Below are the effective electron mass and minimum direct gap of 10 crystals that contain lithium. They were calculated, not measured. The method was TASK, and the program was GPAW. Structures were not relaxed in this step. They had been relaxed beforehand with PBEsol. The mean atomic mass depends only on the formula. It is not an output of the calculations.

\begin{tabular}{lrrr}
\hline
crystal & electron mass (mₑ) & mean atomic mass (u) & minimum direct gap (eV) \\
\hline
Li8HfO6 (R-3) & 1.8 & 22 & 7.296 \\
LiF (rock salt) & 0.9 & 13 & 12.902 \\
Li8SnO6 (R-3) & 0.7 & 18 & 5.907 \\
LiNbS2 (P6\_3/mmc) & 0.6 & 41 & 1.845 \\
Li3N (P6\_3/mmc) & 0.4 & 9 & 3.539 \\
KLiMgTe2 (I-4m2) & 0.4 & 65 & 4.110 \\
Li3Sb (P6\_3/mmc) & 0.3 & 36 & 2.989 \\
KLiZnTe2 (I-4m2) & 0.3 & 73 & 3.083 \\
KLiCdTe2 (I-4m2) & 0.3 & 83 & 2.814 \\
KLiHgTe2 (I-4m2) & 0.2 & 100 & 1.515 \\
\hline
\end{tabular}

Where the effective electron mass is larger, the minimum direct gap is mostly larger too. An exception appears with LiNbS2 and KLiZnTe2. With 0.6 mₑ, LiNbS2 has the larger effective electron mass, while KLiZnTe2 has 0.3 mₑ. The minimum direct gap of LiNbS2, 1.845 eV, is smaller than the 3.083 eV of KLiZnTe2.